A table of mean nearest-neighbour distance, static permittivity and electronic permittivity for crystals of space group Fm-3m

Each row of the table below is one of 8 crystals of space group Fm-3m. The columns give the mean nearest-neighbour distance, static permittivity and electronic permittivity, which we calculated with PBE in VASP 6.6.1.

| crystal | mean nearest-neighbour distance (Å) | static relative permittivity | electronic relative permittivity |
|---|---|---|---|
| MgZrF6 | 2.01 | 5.6 | 2.004 |
| Na2LiAlF6 | 2.01 | 26.9 | 1.938 |
| K2GaAgF6 | 2.21 | 18.7 | 2.332 |
| Cs2GaAgF6 | 2.26 | 9.4 | 2.582 |
| Ba2HfPbO6 | 2.27 | 45.3 | 5.204 |
| Rb2PtCl6 | 2.63 | 6.9 | 3.048 |
| Rb2TiCl6 | 2.64 | 8.6 | 3.079 |
| Li3As | 2.65 | 22.2 | 8.674 |

The mean nearest-neighbour distance alone did not fix the electronic permittivity. For example, Rb2PtCl6 (2.63 Å) and Li3As (2.65 Å) were very close in mean nearest-neighbour distance, but their electronic permittivity values, 3.048 and 8.674, were clearly apart. Next we compared the mean nearest-neighbour distance with the electronic permittivity. Crystals with a larger mean nearest-neighbour distance mostly had a higher electronic permittivity as well, though not in every case. The trend breaks for Rb2PtCl6 and Ba2HfPbO6. Although the mean nearest-neighbour distance of Rb2PtCl6 is larger (2.63 Å, compared with 2.27 Å for Ba2HfPbO6), the electronic permittivity of Rb2PtCl6 is lower (3.048, compared with 5.204).